Results for crystals of space group P2/m that contain tellurium, lattice parameter a and lattice parameter b

Below are the lattice parameter a and lattice parameter b for 9 crystals of space group P2/m that contain tellurium, calculated with r2SCAN+rVV10 as implemented in VASP.

| crystal | a (Å) | b (Å) |
|---|---|---|
| ReSnTe4 | 6.13 | 3.65 |
| TaPtTe4 | 6.21 | 3.89 |
| MoSnTe4 | 6.25 | 3.73 |
| HfPdTe4 | 6.33 | 4.02 |
| ZrHfTe2S2 | 6.55 | 3.80 |
| HfTaTe4 | 6.64 | 3.83 |
| ZrTaTe4 | 6.65 | 3.83 |
| HfPt2SnTe8 | 6.96 | 4.05 |
| Sb4Te3Se3 | 7.14 | 4.16 |

On the whole, a larger lattice parameter b goes along with a larger lattice parameter a in this set. The trend breaks for TaPtTe4 relative to ZrHfTe2S2, where a larger lattice parameter b (3.89 Å rather than 3.80 Å) comes with a lattice parameter a that is smaller, namely 6.21 Å rather than 6.55 Å. HfPdTe4 versus ZrTaTe4 breaks the pattern too. Although HfPdTe4 is the one with the larger lattice parameter b (4.02 Å, where ZrTaTe4 has 3.83 Å), its lattice parameter a is smaller, with 6.33 Å for HfPdTe4 compared with 6.65 Å for ZrTaTe4.